We calculated the density of states near the Fermi level, mean nearest-neighbour distance and surface energy of 9 films with (110) faces with PBEsol, using the unnamed plane-wave code, and collected the results in the table.

| crystal | crystal structure | film | DOS within 0.2 eV of the Fermi level (states/eV per atom) | mean nearest-neighbour distance (Å) | surface energy (J/m²) |
|---|---|---|---|---|---|
| TiMoN(110) | I4_1md | 7.4 Å | 0.8 | 1.973 | 2.990 |
| CoSi2(110) | fluorite | 3.8 Å | 0.6 | 2.264 | 1.880 |
| ZrTiSi4(110) | F222 | 6.4 Å | 0.6 | 2.496 | 2.249 |
| VO2(110) | rutile | 12.8 Å | 0.4 | 1.829 | 0.394 |
| Pd(110) | fcc | 5.5 Å | 2.2 | 2.680 | 2.069 |
| BeNi(110) | CsCl type | 3.7 Å | 0.4 | 2.203 | 2.659 |
| YCu(110) | CsCl type | 9.7 Å | 0.8 | 2.798 | 1.195 |
| Sc6As2S(110) | C2/m | 3.5 Å | 1.5 | 2.560 | 1.508 |
| TaNb4Mo5(110) | P4/mmm | 6.8 Å | 1.2 | 2.720 | 2.992 |

In most cases a crystal with a larger mean nearest-neighbour distance than another also has a higher density of states near the Fermi level. One pair that goes against it is YCu(110) (mean nearest-neighbour distance 2.798 Å, density of states near the Fermi level 0.8 states/eV per atom) and Sc6As2S(110) (mean nearest-neighbour distance 2.560 Å, density of states near the Fermi level 1.5 states/eV per atom). YCu(110) has the larger mean nearest-neighbour distance, yet its density of states near the Fermi level is lower. CoSi2(110) and TiMoN(110) also break the trend. Of the two, CoSi2(110) has the larger mean nearest-neighbour distance, 2.264 Å compared with 1.973 Å, yet its density of states near the Fermi level, 0.6 states/eV per atom, is lower than that of TiMoN(110), 0.8 states/eV per atom.